## Density of states near the Fermi level and substitution energy across point defects in crystals that contain ruthenium

For 8 point defects in crystals that contain ruthenium, density of states near the Fermi level and substitution energy were calculated with PBE using Quantum ESPRESSO 7.5. The results are tabulated below.

\begin{tabular}{lrrrr}
\hline
crystal & crystal structure & defect & DOS within 0.4 eV of the Fermi level (states/eV per atom) & substitution energy (eV) \\
\hline
RuWO4 & Cmmm & N-doped, −2\% biaxial strain in the (010) plane, cell of 24 atoms & 0.4 & 2.4 \\
RuSi & CsCl type & Sn-doped, cell of 32 atoms & 0.2 & 2.2 \\
Al4RuMo & Cmmm & Pb-doped, cell of 36 atoms & 0.8 & 1.9 \\
IrRu & R-3m & In-doped, cell of 32 atoms & 1.0 & 1.1 \\
Ru3Re & P6\_3/mmc & Mo-doped, cell of 24 atoms & 0.7 & 0.1 \\
TaRu3 & Cu3Au type & Au-doped, cell of 32 atoms & 1.1 & 0.0 \\
TaNbRu2 & P4/mmm & Zr-doped, cell of 32 atoms & 0.9 & -0.2 \\
NiRu & R-3m & Pt-doped, cell of 32 atoms & 1.5 & -0.2 \\
\hline
\end{tabular}

Where the density of states near the Fermi level is higher, the substitution energy is mostly lower. The trend does not hold for Au-doped TaRu3 and Zr-doped TaNbRu2. With 1.1 states/eV per atom against 0.9 states/eV per atom, the density of states near the Fermi level of Au-doped TaRu3 is higher, while its substitution energy, 0.0 eV against -0.2 eV, is higher. Energies are given for neutral defects, referenced to the pure elements as the source and sink of atoms.